# Calculated densities of states near the Fermi level of crystals that contain nickel

The table below lists the densities of states near the Fermi level of 12 crystals that contain nickel, calculated with SCAN in VASP 6.6.1. The crystal structures had been relaxed with r2SCAN before these calculations. Unlike the other columns, the mean atomic mass is taken from the formula rather than calculated.

\begin{tabular}{lrrr}
\hline
crystal & structure & DOS within 0.2 eV of the Fermi level (states/eV per atom) & mean atomic mass (u) \\
\hline
CoNiRuSi6 & P3m1 & 0.324 & 43.02 \\
Al3CoNiCu & Amm2 & 0.398 & 43.69 \\
Al3Ni5 & Cmmm & 0.465 & 46.80 \\
CoNiIrSi6 & P3m1 & 0.231 & 53.15 \\
NiPdSi2 & P2\_1 & 0.276 & 55.32 \\
CaNi2As2 & I4/mmm & 0.484 & 61.46 \\
Ni2PdPtSi4 & Pm & 0.252 & 66.40 \\
HfFeNiSi2 & Cccm & 0.462 & 69.84 \\
Al2Ni6BiSb & Pmm2 & 0.518 & 73.69 \\
LaNi2As2 & I4/mmm & 0.465 & 81.23 \\
CoNiPt2Si2 & R3m & 0.599 & 93.99 \\
Ni5IrWMo & Amm2 & 0.714 & 95.68 \\
\hline
\end{tabular}

Density of states near the Fermi level ranges from 0.231 states/eV per atom for CoNiIrSi6 up to 0.714 states/eV per atom for Ni5IrWMo. Crystals with a higher density of states near the Fermi level mostly have a higher mean atomic mass as well, though not in every case. One exception: Al3Ni5 has the higher density of states near the Fermi level (0.465 states/eV per atom against 0.252 states/eV per atom for Ni2PdPtSi4), yet its mean atomic mass (46.80 u) is lower than that of Ni2PdPtSi4 (66.40 u). Averaged over the 6 crystals that contain silicon, the density of states near the Fermi level is 0.357 states/eV per atom, against 0.507 states/eV per atom for the rest.